Using MACE-MPA-0+D3(BJ) calculations run in MACE, the mean nearest-neighbour distance and density were determined for 9 crystals of space group R-3m. The results are shown below.

| crystal | mean nearest-neighbour distance (Å) | density (g/cm³) |
|---|---|---|
| Bi2Te2Se | 3.058 | 7.788 |
| Sb2Te2Se | 2.985 | 6.433 |
| As2Te2Se | 2.803 | 6.094 |
| CaCl2 | 2.747 | 2.283 |
| ZnCl2 | 2.473 | 3.546 |
| Sc4InN5 | 2.248 | 5.268 |
| AlCuS2 | 2.187 | 3.570 |
| Li9P2N | 2.158 | 1.214 |
| NaCrO2 | 2.127 | 4.195 |

The mean nearest-neighbour distance and the density broadly rise together. Where the mean nearest-neighbour distance is larger, the density is usually higher too. The trend does not hold for every pair. For CaCl2 the mean nearest-neighbour distance is 2.747 Å, larger than the 2.127 Å of NaCrO2, but the density of CaCl2 is 2.283 g/cm³, which is lower than the 4.195 g/cm³ found for NaCrO2.